**Calculated change in volume per atom, density of states near the Fermi level and distance to the site's neighbours of point defects in crystals that contain tungsten**

We calculated the change in volume per atom, density of states near the Fermi level and distance to the site's neighbours of 6 point defects in crystals that contain tungsten. The method was HSEsol, and the runs were done in the unnamed plane-wave code.

| crystal | crystal structure | defect | change in volume (%) | DOS within 0.4 eV of the Fermi level (states/eV per atom) | mean distance to neighbours (Å) |
|---|---|---|---|---|---|
| Ta15W | Pm-3m | Zr-doped, cell of 32 atoms | 0.69 | 1.035 | 2.928 |
| Al2WMo5 | P-4m2 | Mn-doped, cell of 32 atoms | -1.12 | 0.378 | 2.814 |
| WN | WC type | Cl-doped, cell of 36 atoms | 2.92 | 0.369 | 2.346 |
| NbWSi2C4 | P3m1 | B-doped, cell of 32 atoms | 0.88 | 0.242 | 2.085 |
| WSi2 | I4/mmm | Mg-doped, cell of 48 atoms | 0.77 | 0.165 | 2.648 |
| Rh2WO6 | P4_2/mnm | Cr-doped, cell of 36 atoms | -1.66 | 0.034 | 1.919 |

The distance to the site's neighbours and the density of states near the Fermi level tend to move together. A larger distance to the site's neighbours usually comes with a higher density of states near the Fermi level. There can be exceptions. Mg-doped WSi2 and Cl-doped WN break the pattern. The distance to the site's neighbours of Mg-doped WSi2 is larger: 2.648 Å against 2.346 Å. But its density of states near the Fermi level is lower: 0.165 states/eV per atom against 0.369 states/eV per atom. Zr-doped Ta15W has the highest density of states near the Fermi level here, 1.035 states/eV per atom. Cr-doped Rh2WO6 has the lowest, 0.034 states/eV per atom.